Crystals of space group Pmmm that contain silicon: lattice parameter b, lattice parameter a and density

Here we collect the lattice parameter b, lattice parameter a and density of 8 crystals of space group Pmmm that contain silicon. Every value was calculated with LDA, using Quantum ESPRESSO.

| crystal | b (Å) | a (Å) | density (g/cm³) |
|---|---|---|---|
| CoNi3Si8 | 5.297 | 3.7660 | 5.08 |
| ZrNbSi2 | 3.779 | 3.6802 | 6.18 |
| ZrVSi2 | 3.864 | 3.5513 | 5.61 |
| HfVSi2 | 3.839 | 3.5279 | 8.29 |
| TaNbSi2 | 3.746 | 3.5022 | 9.07 |
| TaVSi2 | 3.756 | 3.3444 | 8.72 |
| VMoSi2 | 3.813 | 3.1709 | 6.45 |
| VWSi2 | 3.837 | 3.1627 | 9.21 |

As a rule of thumb, the density tends to be lower where the lattice parameter a is larger. There are exceptions. Not all crystals follow this pattern. The lattice parameter a is larger for TaNbSi2 (3.5022 Å) than for VMoSi2 (3.1709 Å), whereas the density of TaNbSi2 (9.07 g/cm³) is higher than that of VMoSi2 (6.45 g/cm³). The 5 crystals that contain vanadium have a mean lattice parameter a of 3.3514 Å. The others average 3.6495 Å. As a rule, volumes from LDA are slightly smaller than measured, so the densities it gives are slightly higher than measured.